Mean nearest-neighbour distance and effective electron mass of selected single layers

Calculation setup: PBE, code Quantum ESPRESSO 7.5. The table gives mean nearest-neighbour distance and effective electron mass for 8 single layers.

```json
[
  {"crystal": "InTe", "mean nearest-neighbour distance (Å)": 2.8546, "electron mass (mₑ)": 0.1},
  {"crystal": "HfO2", "mean nearest-neighbour distance (Å)": 2.1064, "electron mass (mₑ)": 1.5},
  {"crystal": "Zr2Se3S", "mean nearest-neighbour distance (Å)": 2.6288, "electron mass (mₑ)": 0.4},
  {"crystal": "ZrSe2", "mean nearest-neighbour distance (Å)": 2.7255, "electron mass (mₑ)": 0.4},
  {"crystal": "PbO", "mean nearest-neighbour distance (Å)": 2.3486, "electron mass (mₑ)": 0.5},
  {"crystal": "GaInTe2", "mean nearest-neighbour distance (Å)": 2.6817, "electron mass (mₑ)": 0.1},
  {"crystal": "ZrHfSe2S2", "mean nearest-neighbour distance (Å)": 2.6043, "electron mass (mₑ)": 0.4},
  {"crystal": "BiSbSe3", "mean nearest-neighbour distance (Å)": 2.8831, "electron mass (mₑ)": 0.1}
]
```

As mean nearest-neighbour distance goes up, effective electron mass mostly goes down: entries with a larger mean nearest-neighbour distance usually show a smaller effective electron mass. Compare ZrSe2 with GaInTe2: mean nearest-neighbour distance 2.7255 Å against 2.6817 Å, so ZrSe2 has the larger mean nearest-neighbour distance. Its effective electron mass, 0.4 mₑ, is still larger than the 0.1 mₑ of GaInTe2. Of all entries, BiSbSe3 has the largest mean nearest-neighbour distance, at 2.8831 Å. HfO2 has the smallest, at 2.1064 Å.